Here is a table of 19 crystals that contain calcium with their Debye temperature, density and Young's modulus, all calculated with PET-OMat-S+D3(BJ) in UPET.

```
crystal                    elastic Debye temperature (K)  density (g/cm³)  Young's modulus (GPa)
Ca2TiMn2O8 (C2/m)                                 559.36            3.897                 150.84
Ca2Ti2MnO8 (C2/m)                                 542.48            3.784                 139.48
CaLiH3 (cubic perovskite)                         896.55            1.863                 131.55
CaMg2S3 (P-3m1)                                   531.51            2.726                 122.89
Ca2Mg4Se3S3 (P2/m)                                438.64            3.489                 112.01
Ca2Mg4Se3S3 (P2/c)                                437.76            3.495                 111.87
Sr2CaGa3Si3H3 (R3)                                431.23            4.031                 110.81
CaMg2Se3 (P-3m1)                                  379.78            4.161                 104.66
CaH2 (fluorite)                                   643.68            1.819                  91.77
SrCaH4 (P4/mmm)                                   484.86            2.505                  76.98
SrCaH4 (P4/nmm)                                   471.77            2.505                  73.66
CaSc2Te2Se2 (P2/m)                                268.61            4.687                  69.94
CaYScTe2Se2 (P2/m)                                256.39            4.878                  67.85
SrCa2MgSi2 (Pmc2_1)                               351.15            2.692                  64.71
Ca3BiCl3 (Pm-3m)                                  248.00            3.399                  46.70
Cs2Ca2BrCl5 (I4/mmm)                              219.21            3.100                  34.97
Cs2Ca2Br5Cl (I4/mmm)                              187.39            3.616                  31.80
Cs5SrCaP3 (I-4m2)                                 166.47            3.909                  28.24
BaCa2AsP (P4mm)                                   167.36            3.040                  22.29
```

The Young's modulus and the Debye temperature broadly move together here. A higher Young's modulus usually means a higher Debye temperature, though not in every case. Ca2Mg4Se3S3 (P2/m) goes against this. Its Young's modulus is higher than that of CaH2 (112.01 GPa against 91.77 GPa), yet its Debye temperature is lower (438.64 K against 643.68 K). Splitting the table helps here: the 3 crystals that contain caesium average 191.02 K in Debye temperature, the others 444.32 K. Looking at the Debye temperature, the range runs from 166.47 K for Cs5SrCaP3 up to 896.55 K for CaLiH3.